**Elastic constant C13, longitudinal speed of sound, density and shear modulus for a set of crystals of space group P6_3/mmc that contain carbon**

Each row gives one of 14 crystals of space group P6_3/mmc that contain carbon. The columns hold the elastic constant C13, longitudinal speed of sound, density and shear modulus, as calculated with MACE-MPA-0 in MACE.

| crystal | C13 (GPa) | longitudinal speed of sound (km/s) | density (g/cm³) | shear modulus (GPa) |
|---|---|---|---|---|
| W2GeC | 189.30 | 4.82 | 14.449 | 82 |
| NbMnC2 | 209.23 | 7.87 | 7.240 | 114 |
| Hf2RuC | 99.53 | 4.52 | 12.860 | 74 |
| LiGaC | 7.74 | 5.24 | 3.810 | 21 |
| Ta3VC2 | 170.54 | 5.34 | 12.778 | 80 |
| Ti4Al3C6 | 122.34 | 10.04 | 4.091 | 139 |
| Zr2SeC | 99.56 | 6.27 | 6.823 | 88 |
| AlW4C3 | 213.51 | 5.41 | 14.131 | 106 |
| Zr2RuC | 93.32 | 5.35 | 7.813 | 57 |
| Zr4AlC3 | 103.12 | 7.82 | 5.818 | 126 |
| Ti2Al3C4 | 118.85 | 10.11 | 3.800 | 127 |
| Nb2RuC | 169.84 | 5.97 | 8.793 | 69 |
| V4ZnC3 | 166.84 | 8.20 | 6.017 | 124 |
| Nb4Al3C6 | 173.06 | 8.55 | 5.859 | 128 |

Where the longitudinal speed of sound is higher, the density is mostly lower. Compare NbMnC2 with LiGaC. The longitudinal speed of sound of NbMnC2 is higher, at 7.87 km/s versus 5.24 km/s. Its density, at 7.240 g/cm³ versus 3.810 g/cm³, is higher all the same. LiGaC and Ta3VC2 match closely in longitudinal speed of sound (5.24 km/s, 5.34 km/s). Their density values of 3.810 g/cm³ and 12.778 g/cm³ do not.